Crystals of space group P6/mmm: maximum atomic spin moment and density

Calculated with PBEsol in VASP: maximum atomic spin moment and density of 6 crystals of space group P6/mmm.

| crystal | max. spin moment of an atom (μB) | density (g/cm³) |
|---|---|---|
| KMg9Co2 | 0.1 | 2.2 |
| BaLi9Co2 | 1.4 | 2.4 |
| HfMn6Ge6 | 2.0 | 8.9 |
| ErSi2 | 2.4 | 7.0 |
| CaMg9Fe2 | 2.4 | 2.4 |
| GdCo3Ni2 | 6.7 | 9.5 |

The maximum atomic spin moment ranges from 0.1 μB for KMg9Co2 to 6.7 μB for GdCo3Ni2. Mostly, the maximum atomic spin moment is larger in crystals whose density is higher. The tendency does not always hold. For HfMn6Ge6, the density is higher than for CaMg9Fe2 (8.9 g/cm³ against 2.4 g/cm³), and still its maximum atomic spin moment is smaller (2.0 μB against 2.4 μB).